Band gap, electron affinity and ionisation energy of single layers

This page collects the calculated band gap, electron affinity and ionisation energy of 8 single layers, obtained with SCAN in GPAW 26.7.0. The structures were relaxed beforehand with rev-vdW-DF2, a different method.

```
crystal  band gap (eV)  electron affinity (eV)  ionisation energy (eV)
PtSnSe4          1.101                    4.66                     5.8
MoTe2            1.213                    3.76                     5.0
WTe2             1.193                    3.59                     4.8
InBr             2.899                    2.45                     5.3
GeSe             1.249                    3.39                     4.6
Ge2SeS           1.480                    3.32                     4.8
BN               5.245                    0.84                     6.1
BSb              0.464                    4.19                     4.7
```

BN tops the table in band gap with 5.245 eV, while BSb is at the bottom with 0.464 eV. On the whole, the band gap is smaller where the electron affinity is larger. PtSnSe4 goes against this: its electron affinity is larger than that of BSb (4.66 eV against 4.19 eV), yet its band gap is larger (1.101 eV against 0.464 eV).